## Calculated minimum direct gap and energy above the bulk of sheets that contain germanium

This table lists 16 sheets that contain germanium together with their minimum direct gap and energy above the bulk, each computed with rVV10 as implemented in the unnamed code.

\begin{tabular}{lrrr}
\hline
crystal & form & minimum direct gap (eV) & energy above the bulk (J/m²) \\
\hline
GeSnS2 & 2 layers & 1.4 & 0.59 \\
Ge3SnSe2S2 & 2 layers & 1.3 & 0.58 \\
GeS & 4 layers & 1.5 & 0.52 \\
GeSb2Te3Se & single layer & 0.7 & 0.51 \\
GeSe & single layer & 1.2 & 0.49 \\
Ge3As2P & 2 layers & 0.9 & 0.48 \\
InGeBiTe4 & 2 layers & 0.4 & 0.44 \\
ScGe2SbS5 & single layer & 1.0 & 0.43 \\
TiGeTe6 & 2 layers & 0.3 & 0.42 \\
InGe2SbS5 & 2 layers & 0.5 & 0.40 \\
GeSnSb4Se8 & 2 layers & 0.3 & 0.40 \\
GeSbTe3 & single layer & 1.1 & 0.39 \\
Al2Ge2Se5 & single layer & 1.0 & 0.34 \\
TiGeO3 & single layer & 2.3 & 0.30 \\
Ge3SnI8 & 3 layers & 1.9 & 0.27 \\
GeSnI2Br2 & single layer & 2.1 & 0.26 \\
\hline
\end{tabular}

No clear relationship between the energy above the bulk and the minimum direct gap emerges from this table. Values of the energy above the bulk range from 0.26 J/m² for GeSnI2Br2 to 0.59 J/m² for GeSnS2.